## Results for crystals that contain arsenic: minimum optical phonon frequency and mean nearest-neighbour distance

This table gathers calculated values of the minimum optical phonon frequency and mean nearest-neighbour distance for 13 crystals that contain arsenic. All of them come from revPBE calculations run in SIESTA 5.4.2.

```
crystal            min. optical phonon at Γ (cm⁻¹)  mean nearest-neighbour distance (Å)
MnAs2O6 (P-31m)                             145.03                                 1.93
HgAs2O6 (P-31m)                              87.10                                 1.96
LiCrAsBr (P3m1)                              81.94                                 2.67
LiCrAsI (P3m1)                               79.80                                 2.73
Al3SbAs2 (Imm2)                              78.41                                 2.54
AlAs (wurtzite)                              74.01                                 2.50
Al3As2P (P3m1)                               70.62                                 2.45
Al3Sb2As (Imm2)                              67.90                                 2.58
MgSnAs2 (P3m1)                               55.25                                 2.65
ZnSnAs2 (I-42d)                              55.00                                 2.59
GaInSbAs (R3m)                               43.23                                 2.70
CsCd4As3 (P4/mmm)                            38.14                                 2.92
CsHg4As3 (P4/mmm)                            18.63                                 2.93
```

Looking at the mean nearest-neighbour distance column, CsHg4As3 stands at the top with 2.93 Å, whereas MnAs2O6, at 1.93 Å, has the smallest mean nearest-neighbour distance of the table. For most pairs of crystals in the table, the one whose minimum optical phonon frequency is higher has the smaller mean nearest-neighbour distance. One exception is LiCrAsBr compared with Al3As2P. Although the minimum optical phonon frequency of LiCrAsBr is higher, at 81.94 cm⁻¹ against 70.62 cm⁻¹, its mean nearest-neighbour distance of 2.67 Å is larger than the 2.45 Å of Al3As2P.